# Results for crystals of space group P3m1: elastic constant C33 and shear modulus

Listed here are elastic constant C33 and shear modulus for 11 crystals of space group P3m1. They were obtained from calculations with MACE at the MACE-MPA-0 level.

\begin{tabular}{lrr}
\hline
crystal & C33 (GPa) & shear modulus (GPa) \\
\hline
MgHgTe2 & 56.7 & 13 \\
MgCd3Se2S2 & 77.7 & 15 \\
SiGePb & 79.6 & 16 \\
MgZnCuO3 & 173.7 & 31 \\
ZrSiC2 & 240.9 & 28 \\
Mg4HfGeO8 & 276.0 & 34 \\
AlWMoC & 336.4 & 96 \\
Nb4VAlN6 & 361.8 & 96 \\
MgBe3O4 & 363.1 & 78 \\
Si4SnC5 & 450.1 & 126 \\
Zr2Hf2CN3 & 507.2 & 141 \\
\hline
\end{tabular}

In general, the elastic constant C33 is higher where the shear modulus is higher. The relation is a tendency, not a rule. A counterexample is AlWMoC against MgBe3O4: its shear modulus is higher (96 GPa against 78 GPa), but its elastic constant C33 of 336.4 GPa is lower than the 363.1 GPa of MgBe3O4.

The highest elastic constant C33 in the table belongs to Zr2Hf2CN3 (507.2 GPa), the lowest to MgHgTe2 (56.7 GPa). For the 4 crystals in the table that contain carbon, the elastic constant C33 averages 383.6 GPa. The remaining crystals average 198.4 GPa.